## Calculated values of mean nearest-neighbour distance and band gap for films with (110) faces that contain arsenic

Calculations with PBEsol in the unnamed plane-wave code supply the mean nearest-neighbour distance and band gap of 17 films with (110) faces that contain arsenic, and the table collects the results.

```json
[
  {"crystal": "Mo5As4(110)", "crystal structure": "I4/m", "film": "13.5 Å", "mean nearest-neighbour distance (Å)": 2.5080, "band gap (eV)": 0.000},
  {"crystal": "Co2As2O7(110)", "crystal structure": "C2/m", "film": "5.0 Å", "mean nearest-neighbour distance (Å)": 1.7597, "band gap (eV)": 0.000},
  {"crystal": "GaAlAs2(110)", "crystal structure": "I-42d", "film": "18.0 Å", "mean nearest-neighbour distance (Å)": 2.4425, "band gap (eV)": 0.818},
  {"crystal": "Zr2AsN(110)", "crystal structure": "P4/mmm", "film": "5.0 Å", "mean nearest-neighbour distance (Å)": 2.2948, "band gap (eV)": 0.000},
  {"crystal": "Cd2Ge2As3N(110)", "crystal structure": "–", "film": "8 Å, N at the surface", "mean nearest-neighbour distance (Å)": 2.2107, "band gap (eV)": 0.526},
  {"crystal": "Mg2As2O7(110)", "crystal structure": "C2/m", "film": "10.2 Å", "mean nearest-neighbour distance (Å)": 1.7515, "band gap (eV)": 3.467},
  {"crystal": "Zr6AsP2N3(110)", "crystal structure": "–", "film": "8 Å, P at the surface", "mean nearest-neighbour distance (Å)": 2.3340, "band gap (eV)": 0.000},
  {"crystal": "Pd4As4Se3S(110)", "crystal structure": "–", "film": "9 Å, S at the surface", "mean nearest-neighbour distance (Å)": 2.3891, "band gap (eV)": 0.000},
  {"crystal": "Al7As5N2(110)", "crystal structure": "–", "film": "14 Å, N at the surface", "mean nearest-neighbour distance (Å)": 2.2344, "band gap (eV)": 0.000},
  {"crystal": "In5As3P2(110)", "crystal structure": "–", "film": "11 Å, P at the surface", "mean nearest-neighbour distance (Å)": 2.5806, "band gap (eV)": 0.653},
  {"crystal": "VCrAs2(110)", "crystal structure": "Pmc2_1", "film": "14.4 Å", "mean nearest-neighbour distance (Å)": 2.3779, "band gap (eV)": 0.000},
  {"crystal": "Mn2As2O7(110)", "crystal structure": "C2/m", "film": "5.2 Å", "mean nearest-neighbour distance (Å)": 1.7649, "band gap (eV)": 1.212},
  {"crystal": "Ta5As4(110)", "crystal structure": "I4/m", "film": "13.8 Å", "mean nearest-neighbour distance (Å)": 2.6137, "band gap (eV)": 0.000},
  {"crystal": "Zr6AsC2N3(110)", "crystal structure": "–", "film": "8 Å, C at the surface", "mean nearest-neighbour distance (Å)": 2.2933, "band gap (eV)": 0.000},
  {"crystal": "Pd4As4TeSe3(110)", "crystal structure": "–", "film": "9 Å, Te at the surface", "mean nearest-neighbour distance (Å)": 2.4660, "band gap (eV)": 0.000},
  {"crystal": "Ga5As2P3(110)", "crystal structure": "–", "film": "10 Å, As at the surface", "mean nearest-neighbour distance (Å)": 2.3479, "band gap (eV)": 0.724},
  {"crystal": "Sr2ZnAsP(110)", "crystal structure": "Cmc2_1", "film": "8.2 Å", "mean nearest-neighbour distance (Å)": 2.5717, "band gap (eV)": 1.078}
]
```

The mean nearest-neighbour distance ranges from 1.7515 Å for Mg2As2O7(110) up to 2.6137 Å for Ta5As4(110), so these two crystals mark the smallest and the largest mean nearest-neighbour distance in the table. For this set of crystals, the mean nearest-neighbour distance and the band gap vary largely independently of one another.